Mean nearest-neighbour distance and surface energy in films with (110) faces that contain platinum

Calculations with MACE-MPA-0 in MACE gave the mean nearest-neighbour distance and surface energy of 10 films with (110) faces that contain platinum. The table shows the results.

\begin{tabular}{lrrrr}
\hline
crystal & crystal structure & film & mean nearest-neighbour distance (Å) & surface energy (J/m²) \\
\hline
FePt(110) & P4/mmm & 11.4 Å & 2.6708 & 2.05 \\
PtRh(110) & P4/mmm & 5.8 Å & 2.7255 & 2.05 \\
PdPt(110) & P4/mmm & 9.7 Å & 2.7518 & 1.92 \\
NiPdPt2(110) & Pmmm & 8.9 Å & 2.6572 & 1.56 \\
Al3CoNiPt(110) & C2/m & 9.7 Å & 2.4472 & 1.53 \\
CuPt3(110) & Pmmm & 9.0 Å & 2.7019 & 1.50 \\
NiCu2Pt(110) & Pmm2 & 4.2 Å & 2.5385 & 1.39 \\
Ti2ZnPt(110) & P4mm & 4.6 Å & 2.6130 & 1.33 \\
Al2Pt(110) & antifluorite & 10.4 Å & 2.5264 & 1.15 \\
Pt2SiGe(110) & P4mm & 9.8 Å & 2.4813 & 0.70 \\
\hline
\end{tabular}

The surface energy and the mean nearest-neighbour distance tend to rise together. A higher surface energy usually goes with a larger mean nearest-neighbour distance. An exception is Al3CoNiPt(110). Its surface energy of 1.53 J/m² is higher than the 1.33 J/m² of Ti2ZnPt(110). Its mean nearest-neighbour distance of 2.4472 Å is smaller than the 2.6130 Å of Ti2ZnPt(110). NiPdPt2(110) likewise goes against the tendency when set beside CuPt3(110). Its surface energy of 1.56 J/m² exceeds the 1.50 J/m² of CuPt3(110). However, the mean nearest-neighbour distance of NiPdPt2(110) is smaller: 2.6572 Å, against 2.7019 Å for CuPt3(110). The smallest mean nearest-neighbour distance belongs to Al3CoNiPt(110) (2.4472 Å). The largest belongs to PdPt(110) (2.7518 Å).